## Reading a table of mean nearest-neighbour distance and Poisson's ratio for crystals that contain iron

Here we look at 15 crystals that contain iron. For each one, the mean nearest-neighbour distance and Poisson's ratio were computed with PET-OMat-S, using UPET, and the results are collected in the table.

| crystal | structure | mean nearest-neighbour distance (Å) | Poisson's ratio |
|---|---|---|---|
| FeCo2Ni | P4mm | 2.467 | 0.2907 |
| CrFeC2 | P-6m2 | 1.920 | 0.3402 |
| Fe3Co3Ni2 | P2/m | 2.491 | 0.3316 |
| MnFe2Ni3 | C2/m | 2.493 | 0.2599 |
| MnFeNiPd | Pmmm | 2.615 | 0.2396 |
| Fe5Ni | C2/m | 2.461 | 0.3102 |
| AlFeBi2O6 | R3 | 2.021 | 0.2917 |
| Fe4Co5NiRu2 | I4/mmm | 2.503 | 0.3292 |
| Fe6PdPt | P4/mmm | 2.635 | 0.3701 |
| CrFeCN | P3m1 | 1.899 | 0.4324 |
| Fe2NiPt | C2/m | 2.559 | 0.2992 |
| TmFe2SiGe | I4mm | 2.432 | 0.2872 |
| HfMn3Fe3SiGe5 | P2 | 2.510 | 0.2396 |
| FeCoB2 | P2_1/m | 1.961 | 0.2800 |
| LiFe3Co3Si2Ge2 | R3m | 2.383 | 0.2936 |

If you look for a link between Poisson's ratio and mean nearest-neighbour distance here, you will not find a clear one. A close match in Poisson's ratio does not mean a close match in mean nearest-neighbour distance. With 0.2917 and 0.2872, AlFeBi2O6 and TmFe2SiGe are nearly equal in Poisson's ratio, yet their mean nearest-neighbour distance is 2.021 Å and 2.432 Å.